Listed below are the maximum shift of a host atom and defect formation energy of 6 hydrogen interstitials in crystals that contain bismuth, each computed at the r2SCAN level with the unnamed plane-wave code.

```
crystal    crystal structure                            defect  max. shift of a host atom (Å)  defect formation energy (eV)
CaZnBiF               P4/nmm  H interstitial, cell of 33 atoms                           1.24                         0.762
IrBiO4                  C2/c  H interstitial, cell of 37 atoms                           0.43                        −0.932
Ba2FeBiO6              Fm-3m  H interstitial, cell of 31 atoms                           0.38                        −0.558
BaAgBi              P6_3/mmc  H interstitial, cell of 25 atoms                           0.29                         0.578
Ag4SnBi                F-43m  H interstitial, cell of 25 atoms                           0.28                         0.494
NiBi               NiAs type  H interstitial, cell of 33 atoms                           0.18                         0.541
```

The defect formation energy was highest for the H interstitial in CaZnBiF (0.762 eV) and lowest for the H interstitial in IrBiO4 (−0.932 eV). In this set of crystals, the maximum shift of a host atom varied without any apparent dependence on the defect formation energy. The defects carried no charge, and the pure elements served as the reference for exchanged atoms in their energies.